### Calculated Fermi velocity and density of states near the Fermi level of crystals that contain titanium

This page gives calculated Fermi velocity and density of states near the Fermi level for 9 crystals that contain titanium. The calculations were done in GPAW at the PBEsol level.

| crystal | mean Fermi velocity (×10⁵ m/s) | DOS within 0.2 eV of the Fermi level (states/eV per atom) |
|---|---|---|
| TiWN2 (P-3m1) | 4.069 | 0.214 |
| TiVCN (R3m) | 4.398 | 0.409 |
| LiTiRh2 (Heusler) | 4.882 | 0.549 |
| TiAlCuAg (P4mm) | 3.736 | 0.722 |
| TiVSi2 (P4/mmm) | 2.786 | 0.758 |
| Ti2SiC (Imm2) | 2.086 | 0.891 |
| TiSb (NiAs type) | 2.528 | 0.900 |
| TiNbC (P3m1) | 2.621 | 0.970 |
| TiAlW2 (Heusler) | 2.821 | 1.490 |

On the whole, the density of states near the Fermi level and the Fermi velocity move in opposite directions: a higher density of states near the Fermi level tends to come with a lower Fermi velocity. TiAlW2 and Ti2SiC go the other way. Although the density of states near the Fermi level of TiAlW2 (1.490 states/eV per atom) is higher than that of Ti2SiC (0.891 states/eV per atom), the Fermi velocity of TiAlW2 (2.821 ×10⁵ m/s) is higher than that of Ti2SiC (2.086 ×10⁵ m/s). Likewise, LiTiRh2 has the higher density of states near the Fermi level when set against TiWN2 (0.549 states/eV per atom and 0.214 states/eV per atom), yet its Fermi velocity is higher, with 4.882 ×10⁵ m/s for LiTiRh2 and 4.069 ×10⁵ m/s for TiWN2.